Using GPAW at the r2SCAN level, the density of states near the Fermi level and maximum atomic spin moment were obtained for 6 crystals of space group R-3m. They are listed below. The geometries used here come from relaxations with PBEsol.

| crystal | DOS within 0.2 eV of the Fermi level (states/eV per atom) | max. spin moment of an atom (μB) |
|---|---|---|
| Ga2Fe4Co | 0.6 | 2.572 |
| Co5Cu3 | 0.7 | 1.932 |
| Al2Fe4Co | 0.6 | 2.549 |
| FeNi | 0.8 | 2.822 |
| AlCo | 0.8 | 1.163 |
| In2Fe4Co | 0.6 | 2.749 |

Across this table, the maximum atomic spin moment gives no clear guide to the density of states near the Fermi level. The maximum atomic spin moment increases steadily down the group in Al2Fe4Co 2.549 μB, Ga2Fe4Co 2.572 μB, In2Fe4Co 2.749 μB.